Crystals that contain indium: effective hole mass, effective electron mass, minimum direct gap and formation energy

The effective hole mass, effective electron mass, minimum direct gap and formation energy given here for 16 crystals that contain indium are computed values. They come from PBE calculations carried out with VASP 6.6.1.

\begin{tabular}{lrrrrr}
\hline
crystal & structure & hole mass (mₑ) & electron mass (mₑ) & minimum direct gap (eV) & formation energy (eV/atom) \\
\hline
Al3InO6 & Pm & 2.99 & 0.3 & 1.9 & -2.416 \\
Ga2InBiO6 & R3 & 2.18 & 0.6 & 2.5 & -1.532 \\
GaInSn2O6 & R3 & 1.95 & 1.2 & 1.5 & -1.441 \\
ScAl2In3N6 & Cm & 1.38 & 0.2 & 1.2 & -0.623 \\
ScAl2InO6 & P2\_1/c & 1.28 & 0.4 & 1.9 & -2.601 \\
Sc2InBN4 & Cm & 0.96 & 0.3 & 0.8 & -0.775 \\
LuYIn2O6 & I-42m & 0.79 & 0.3 & 1.8 & -2.221 \\
Sc2GaInO6 & P-3m1 & 0.67 & 0.3 & 2.0 & -2.466 \\
Sc3InBN5 & R3m & 0.65 & 0.5 & 1.6 & -0.692 \\
Sc4InB2N7 & Cm & 0.62 & 0.7 & 0.9 & -0.957 \\
Sc2AlInN4 & R3m & 0.61 & 0.4 & 1.6 & -1.099 \\
Sc8AlInN10 & R-3m & 0.58 & 0.3 & 1.2 & -1.572 \\
Sc2InBN4 & I-4m2 & 0.52 & 0.6 & 0.7 & -0.445 \\
Sc4InN5 & Immm & 0.46 & 0.3 & 0.8 & -1.442 \\
GaInCu2S4 & I-4 & 0.23 & 0.1 & 0.3 & -0.530 \\
Ga7InAs3P5 & Cm & 0.13 & 0.1 & 0.8 & -0.361 \\
\hline
\end{tabular}

Of all crystals listed, Al3InO6 has the largest effective hole mass (2.99 mₑ). Ga7InAs3P5 has the smallest effective hole mass (0.13 mₑ). In this table, effective hole mass and minimum direct gap mostly rise together. A few crystals may depart from this. The trend does not hold for GaInSn2O6 and Sc2GaInO6. GaInSn2O6 has a larger effective hole mass than Sc2GaInO6 (1.95 mₑ and 0.67 mₑ). Its minimum direct gap of 1.5 eV is still smaller than the 2.0 eV of Sc2GaInO6. The 6 crystals that contain oxygen have a mean effective hole mass of 1.64 mₑ. For the others, the mean is 0.61 mₑ.